Calculations with SevenNet-0 in SevenNet 0.13.0 gave the change in volume per atom and substitution energy of 10 point defects in crystals that contain indium, which are listed in the table.

| crystal | crystal structure | defect | change in volume (%) | substitution energy (eV) |
|---|---|---|---|---|
| InCuSe2 | I-42d | Si-doped, cell of 32 atoms | −2.07 | 0.91 |
| InCuSiSe4 | I-4 | B-doped, cell of 35 atoms | −1.71 | 1.12 |
| InCo3SnS2 | R-3m | Al-doped, cell of 28 atoms | −1.42 | −0.26 |
| In2SnTe | I-42d | P-doped, cell of 32 atoms | −1.24 | −0.20 |
| InAs | zinc blende | Mg-doped, cell of 32 atoms | −0.62 | −0.83 |
| InN | wurtzite | C-doped, cell of 36 atoms | 0.70 | 2.27 |
| AlGaIn2As4 | R3m | Cd-doped, cell of 32 atoms | 1.23 | 0.37 |
| In3AsP2 | I-4m2 | Te-doped, cell of 30 atoms | 1.89 | 0.10 |
| InCuTeS | R3m | Cd-doped, cell of 28 atoms | 2.84 | −0.66 |
| YSc2InN4 | I4/mmm | S-doped, cell of 32 atoms | 2.89 | 0.39 |

C-doped InN came out with the highest substitution energy (2.27 eV), while Mg-doped InAs had the lowest (−0.83 eV). No clear connection between the change in volume per atom and the substitution energy appeared in these data.